# Crystals that contain tellurium: band gap and volume per atom

Here are 10 crystals that contain tellurium. For each I give the band gap and volume per atom as I calculated them at the PBE+D2 level with ABINIT.

```
crystal               band gap (eV)  volume per atom (Å³)
Mo2TeSeS2 (P3m1)               0.19                  20.4
InTe (P6_3/mmc)                0.29                  34.4
Sc4GeTe7 (P-3m1)               0.35                  28.8
MoTeSe (P6_3mc)                0.62                  22.8
MoTe2 (R3m)                    0.69                  25.4
ZnCdTe2 (P-4m2)                0.91                  31.2
MgCdTe2 (P-4m2)                1.50                  34.0
Li3NbTe2S2 (Cmm2)              1.70                  29.5
Rb2Te (antifluorite)           1.98                  50.2
BeTe (wurtzite)                2.18                  22.2
```

The volume per atom ranges from 20.4 Å³ for Mo2TeSeS2 up to 50.2 Å³ for Rb2Te. In this table, band gap does not follow volume per atom in any consistent direction. Although InTe and MgCdTe2 are about level in volume per atom, at 34.4 Å³ and 34.0 Å³, they are well apart in band gap, at 0.29 eV and 1.50 eV. For the 3 crystals that contain molybdenum I get a mean volume per atom of 22.9 Å³, against 32.9 Å³ for all the others.